Table of change in volume per atom and distance to the site's neighbours for point defects in crystals that contain titanium

We calculated the change in volume per atom and distance to the site's neighbours of 16 point defects in crystals that contain titanium with CHGNet 0.3.0+D3(BJ) in the chgnet package, and the table summarizes the results.

```
crystal     crystal structure                      defect  change in volume (%)  mean distance to neighbours (Å)
TiSnS4                  P-3m1                      25% Cl                   3.9                            2.827
TiSnSeS3                 P3m1                    8.33% As                  -1.8                            2.674
ZrTi2S6                 P-3m1  Sc-doped, cell of 36 atoms                  -0.8                            2.530
TiCoSb           half-Heusler  Te-doped, cell of 24 atoms                  -0.3                            2.448
TiSn2Se6                P-3m1                     16.7% P                  -3.6                            2.428
HfTiO4                   C2/m                    16.7% Bi                   3.5                            2.245
ZrTiPb2O6                I4mm                     16.7% F                   1.0                            2.229
Zr2HfTiO8               I-42m  Nb-doped, cell of 60 atoms                  -0.5                            2.130
MgTiO3                    R-3  Cu-doped, cell of 40 atoms                  -0.2                            2.108
Sr3Ti2O7               I4/mmm  In-doped, cell of 48 atoms                   2.1                            2.108
BaSrTi2O6                Pmm2  Hf-doped, cell of 40 atoms                   1.9                            2.064
TiBr4                    C2/c                     4.17% S                  -0.2                            2.060
ZrHfTiGeO8                 Pm                     12.5% N                   1.3                            2.049
MgHfTiO5                 Amm2   V-doped, cell of 48 atoms                  -1.3                            1.999
TiSiC2                   P3m1  Al-doped, cell of 48 atoms                   0.4                            1.994
TiSiO4                  F-43m                      25% Al                   3.1                            1.742
```

Of all the crystals listed, TiSnS4 with 25% Cl has the largest distance to the site's neighbours, at 2.827 Å. The smallest value belongs to TiSiO4 with 25% Al, at 1.742 Å. We see no clear trend connecting the distance to the site's neighbours to the change in volume per atom here. If we separate out the 3 crystals that contain sulfur, their mean distance to the site's neighbours comes to 2.677 Å, against 2.123 Å for the rest.